For 11 crystals of space group I4/mmm, the electron mean free path at 300 K and elastic constant C33 were calculated with PBEsol using the unnamed plane-wave code, and the results are collected below.

| crystal | electron mean free path at 300 K (nm) | C33 (GPa) |
|---|---|---|
| BaMg4 | 6 | 38 |
| Al4Pt | 13 | 209 |
| ScAu2 | 17 | 257 |
| TaGa3 | 17 | 264 |
| TaAs2 | 6 | 285 |
| Nb3Cu2 | 6 | 299 |
| CuRuW2 | 3 | 412 |
| TaMo2 | 24 | 436 |
| Hf2TiC3 | 18 | 541 |
| Hf4CN3 | 8 | 591 |
| Zr3HfN4 | 6 | 594 |

The elastic constant C33 ranges from 38 GPa for BaMg4 up to 594 GPa for Zr3HfN4. The electron mean free path at 300 K does not follow the elastic constant C33 in any clear way here. On average, the elastic constant C33 comes to 575 GPa for the 3 crystals that contain hafnium and to 275 GPa for the remaining ones.